Table of band gap and effective electron mass for crystals of space group Fm-3m

The table below holds the band gap and effective electron mass of 12 crystals of space group Fm-3m. All values were calculated with PBEsol in VASP 6.6.1. The crystal structures had been relaxed beforehand with PBE.

| crystal | band gap (eV) | electron mass (mₑ) |
|---|---|---|
| Rb2CaMgF6 | 6.58 | 0.481 |
| Li6CdCl8 | 4.04 | 0.469 |
| K6CdCl8 | 4.02 | 0.603 |
| Rb2KScH6 | 2.78 | 0.770 |
| KYHf2O6 | 2.54 | 0.524 |
| Y2ScAlO6 | 2.53 | 0.491 |
| Mg6MnO8 | 2.25 | 3.120 |
| K2AlAgCl6 | 2.07 | 0.308 |
| Tl3BiF6 | 1.79 | 0.816 |
| K2TaAsO6 | 1.62 | 0.350 |
| Cs2AgAsCl6 | 1.20 | 0.332 |
| Tl3IrF6 | 1.16 | 0.482 |

Of the crystals listed, Mg6MnO8 has the largest effective electron mass, at 3.120 mₑ, and K2AlAgCl6 the smallest effective electron mass, at 0.308 mₑ. The effective electron mass does not follow the band gap in any clear way here.

Band gaps from PBEsol usually lie below the measured values.